The table lists the density and volume per atom of 15 crystals that contain ruthenium, calculated at the PBE level with VASP. The mean atomic mass listed in the table is derived from the composition rather than from the calculations.

| crystal | structure | mean atomic mass (u) | density (g/cm³) | volume per atom (Å³) |
|---|---|---|---|---|
| NiPdRu2Si2 | P-6m2 | 71 | 8.99 | 13.04 |
| Al4AgRhRu2 | R-3m | 65 | 7.70 | 14.04 |
| Ti2NbRu3 | P4/mmm | 82 | 9.04 | 15.06 |
| BaSrRu2O6 | P4/mmm | 52 | 6.74 | 12.89 |
| NbRuN | P3m1 | 69 | 8.90 | 12.93 |
| Ni9PtRu2 | P4/mmm | 77 | 10.74 | 11.92 |
| FeCo3Ni3Ru | Pmm2 | 64 | 9.27 | 11.42 |
| CoNiRu2 | Pmmm | 80 | 10.77 | 12.33 |
| Al9Ru2 | P2_1/c | 40 | 4.07 | 16.49 |
| K2TlRuF6 | Fm-3m | 50 | 4.21 | 19.62 |
| Al8Ni2Cu4IrRu | Immm | 55 | 6.98 | 13.10 |
| AlCdCoRu | P4mm | 75 | 8.57 | 14.50 |
| Co2RhRu | C2/m | 80 | 10.67 | 12.53 |
| ZrPtRuSi2 | I-4m2 | 89 | 9.33 | 15.79 |
| Li4Ru3MoP4 | Amm2 | 46 | 4.89 | 15.60 |

The density generally runs counter to the volume per atom, being lower in crystals whose volume per atom is larger. One departure from the trend concerns ZrPtRuSi2 and BaSrRu2O6: the volume per atom of ZrPtRuSi2 is larger (15.79 Å³ versus 12.89 Å³), yet its density (9.33 g/cm³) is higher than that of BaSrRu2O6 (6.74 g/cm³).

The higher density of ZrPtRuSi2 relative to BaSrRu2O6, despite its larger volume per atom, follows from the mean atomic mass: 89 u for ZrPtRuSi2 against 52 u for BaSrRu2O6. A similar volume per atom does not imply a similar density, as the case of ZrPtRuSi2 (15.79 Å³, 9.33 g/cm³) and Li4Ru3MoP4 (15.60 Å³, 4.89 g/cm³) shows.